**Minimum direct gaps of crystals of three elements**

This page collects the calculated minimum direct gaps of 14 crystals of three elements, obtained with mBJ in VASP 6.6.1. Structures come from an earlier relaxation with LDA. Unlike the other columns, the mean atomic mass is taken from the formula.

| crystal | structure | mean atomic mass (u) | minimum direct gap (eV) |
|---|---|---|---|
| HfSi2O6 | C222 | 36.74 | 8.06 |
| KScO2 | R-3m | 29.01 | 5.70 |
| LuScO3 | P3m1 | 53.58 | 5.67 |
| Li2TeO3 | Cc | 31.58 | 3.93 |
| HfSiO4 | Cmmm | 45.10 | 3.64 |
| TaNbO5 | Pm | 50.55 | 3.55 |
| LiAlSe2 | R-3m | 47.97 | 2.81 |
| AgNO3 | R-3c | 33.97 | 2.22 |
| Pb4Se3S | Imm2 | 137.22 | 1.66 |
| TiHg2Se4 | I-4 | 109.28 | 1.57 |
| Cd3Te2Se | P3m1 | 111.90 | 1.55 |
| GaIn2N3 | P3m1 | 56.90 | 1.20 |
| In3BN4 | Cm | 51.41 | 0.89 |
| Pb3SeS2 | P-3m1 | 127.45 | 0.86 |

Crystals with a larger minimum direct gap mostly have a lower mean atomic mass. Compare LuScO3 and AgNO3: the minimum direct gap of LuScO3 is larger (5.67 eV against 2.22 eV), but its mean atomic mass is higher (53.58 u against 33.97 u). Pb4Se3S and In3BN4 are another exception: Pb4Se3S has the larger minimum direct gap (1.66 eV against 0.89 eV), but its mean atomic mass is higher (137.22 u against 51.41 u). HfSi2O6 tops the table in minimum direct gap with 8.06 eV, while Pb3SeS2 is at the bottom with 0.86 eV. The 7 crystals that contain oxygen have a mean minimum direct gap of 4.68 eV, the others one of 1.51 eV.